Calculated densities of states near the Fermi level for crystals of space group P-6m2

This record gives calculated densities of states near the Fermi level for 15 crystals of space group P-6m2. The calculations were run in VASP with r2SCAN+rVV10. Before these calculations, all structures were relaxed with PBE. The mean atomic mass listed was obtained from the formula of each crystal.

| crystal | mean atomic mass (u) | DOS within 0.2 eV of the Fermi level (states/eV per atom) |
|---|---|---|
| Co4SiGe | 56.07 | 0.858 |
| Ta2NbC3 | 81.81 | 0.797 |
| Ni3AgBi | 98.59 | 0.727 |
| GaNi3Bi | 90.96 | 0.587 |
| AlNi3Bi | 82.41 | 0.582 |
| Ni3SnBi | 100.75 | 0.581 |
| Ni4SiGe | 55.91 | 0.578 |
| AlNi4Si | 48.31 | 0.532 |
| Cr2SiP | 40.76 | 0.516 |
| Pt4Si3Pb3 | 148.62 | 0.437 |
| Zr4HgGeC2 | 82.77 | 0.400 |
| TaMoN2 | 76.23 | 0.392 |
| Cd3Ge3B2C2 | 60.08 | 0.315 |
| AlCu4Si | 51.54 | 0.267 |
| Rb4CuAsBr3 | 80.01 | 0.242 |

Across these crystals, the density of states near the Fermi level gave no useful indication of the mean atomic mass. Ni3SnBi (0.581 states/eV per atom) and Ni4SiGe (0.578 states/eV per atom) were nearly equal in density of states near the Fermi level. The mean atomic mass, however, was 100.75 u for Ni3SnBi and 55.91 u for Ni4SiGe.